For 11 crystals that contain manganese, the formation energy, mean nearest-neighbour distance and net spin moment per atom were calculated with r2SCAN+rVV10 in the unnamed plane-wave code and are given in the table. Mean atomic mass comes from the formula alone, not from the calculations.

| crystal | mean atomic mass (u) | formation energy (eV/atom) | mean nearest-neighbour distance (Å) | net moment per atom (μB) |
|---|---|---|---|---|
| Mn2CdReGe2 (Cccm) | 92.29 | 0.09 | 2.5756 | 1.191 |
| MnNi2Sn (Heusler) | 72.76 | −0.28 | 2.5965 | 1.110 |
| MnAg2Sn (Heusler) | 97.35 | 0.06 | 2.8668 | 1.078 |
| MnFeC2O6 (R-3) | 23.08 | −1.62 | 1.4590 | 0.900 |
| Mn3Cd2Re3Ge4 (Cmmm) | 103.23 | 0.16 | 2.5739 | 0.858 |
| MnGeTe3 (R-3) | 102.07 | −0.28 | 2.5994 | 0.800 |
| MnCrAl2Cl4O4 (Fmm2) | 30.56 | −2.30 | 2.0268 | 0.583 |
| KMnCuCl6 (P312) | 41.14 | −1.35 | 2.4659 | 0.559 |
| KMnAgCl6 (P312) | 46.07 | −1.32 | 2.4200 | 0.333 |
| Li6MnCl8 (Fm-3m) | 25.35 | −2.04 | 2.5330 | 0.333 |
| MnCd2Re5Ge4 (Cmmm) | 125.11 | 0.32 | 2.6016 | 0.299 |

Net spin moment per atom ranges from 0.299 μB for MnCd2Re5Ge4 to 1.191 μB for Mn2CdReGe2. In this table, net spin moment per atom and formation energy show no clear relation.